## Results for crystals that contain rubidium: band gap and mean nearest-neighbour distance

We calculate the band gap and mean nearest-neighbour distance of 10 crystals that contain rubidium with LDA, using VASP, and collect the values in the table below. The band gaps here come from LDA, which usually underestimates them relative to measurement. Some of these crystals exist only on paper, and calculations of this kind do not show which of them can be made.

\begin{tabular}{lrrr}
\hline
crystal & structure & band gap (eV) & mean nearest-neighbour distance (Å) \\
\hline
RbMg2AsSe & I-4m2 & 0.56 & 2.642 \\
RbNaPb2Br6 & P4/mmm & 1.13 & 3.118 \\
RbTiSeS & Pmm2 & 0.00 & 2.538 \\
RbC8 & P6/mmm & 0.00 & 1.610 \\
Rb2TaNbO6 & P4/mmm & 1.52 & 2.163 \\
RbNaPb2I6 & P4/mmm & 0.98 & 3.327 \\
RbNaPb2F6 & P4/mmm & 2.46 & 2.435 \\
RbNaPb2Cl6 & P4/mmm & 1.44 & 2.980 \\
RbBaLi2Se4 & I4mm & 0.00 & 2.780 \\
CsRb4 & C2/m & 0.00 & 4.635 \\
\hline
\end{tabular}

The 4 crystals that contain sodium have a mean band gap of 1.50 eV, the others a mean of 0.35 eV. Across the table, the band gap gives no clear indication of the mean nearest-neighbour distance.